The ionisation energy, minimum direct gap and electron affinity of films that contain aluminium

I ran PBE0@PBE calculations in GPAW 26.7.0 for 12 films that contain aluminium, and the table collects the resulting ionisation energy, minimum direct gap and electron affinity. Before these calculations, I had relaxed the crystal structures with PBE.

```
crystal         crystal structure    film  ionisation energy (eV)  minimum direct gap (eV)  electron affinity (eV)
TaAlO4(010)                  Pbcn   5.7 Å                     9.1                     6.96                     2.2
AlGaO3(0001)                  R-3  13.4 Å                     8.2                     6.06                     2.2
Al5GaN6(10-10)               P31m  14.1 Å                     7.2                     4.87                     2.3
GaAlN2(11-20)                P3m1   7.9 Å                     6.9                     3.99                     3.0
AlP(110)              zinc blende   9.7 Å                     6.5                     2.68                     4.2
InAlN2(110)                 I-42d   6.7 Å                     6.4                     3.01                     3.8
Al2AsP(010)                    Cm  17.9 Å                     6.3                     2.82                     3.9
AlIn2As2P(010)                 Cm   4.2 Å                     6.2                     3.19                     3.0
AlGa2P2N(100)                Imm2   3.6 Å                     6.2                     2.68                     3.5
AlGa4As5(010)                  Cm   6.1 Å                     5.8                     2.09                     4.2
Al2CS(11-20)                  R3m   8.6 Å                     5.5                     2.31                     3.4
Al2SbP(11-20)                 R3m  16.6 Å                     5.4                     2.18                     3.7
```

- If I sort the table by ionisation energy, TaAlO4(010) comes out on top at 9.1 eV and Al2SbP(11-20) at the bottom at 5.4 eV.
- The ionisation energy and the minimum direct gap largely move in step: the higher the one, the larger the other, as a rule.
- AlP(110) and AlIn2As2P(010) break the pattern. With 6.5 eV, AlP(110) has the higher ionisation energy (against 6.2 eV for AlIn2As2P(010)), while its minimum direct gap of 2.68 eV is smaller than the 3.19 eV of AlIn2As2P(010).